Computed volume per atom and estimated Vickers hardness of crystals of space group P-42m

For 7 crystals of space group P-42m, the volume per atom and estimated Vickers hardness given here were computed at the PBEsol level using VASP.

| crystal | volume per atom (Å³) | estimated Vickers hardness (GPa) |
|---|---|---|
| B4AsPN2 | 9.021 | 29.3 |
| AlGaB2N4 | 8.200 | 27.2 |
| Al2GaBAs4 | 20.313 | 7.5 |
| AlGa2InP4 | 21.425 | 6.7 |
| Al2GaInSb4 | 30.369 | 4.0 |
| In4SbAsP2 | 28.291 | 3.9 |
| AlGaIn2Sb4 | 31.674 | 3.6 |

There is a general tendency for the volume per atom to decrease as the estimated Vickers hardness increases, with some departures from it. A case that does not fit is the comparison of B4AsPN2 (estimated Vickers hardness 29.3 GPa, volume per atom 9.021 Å³) with AlGaB2N4 (estimated Vickers hardness 27.2 GPa, volume per atom 8.200 Å³), where the higher estimated Vickers hardness is accompanied by a larger volume per atom. Of all entries, AlGaIn2Sb4 shows the largest volume per atom (31.674 Å³). At the other end stands AlGaB2N4, with 8.200 Å³. Splitting the table by whether the crystals contain indium gives mean volumes per atom of 27.940 Å³ for those 4 and 12.511 Å³ for the rest.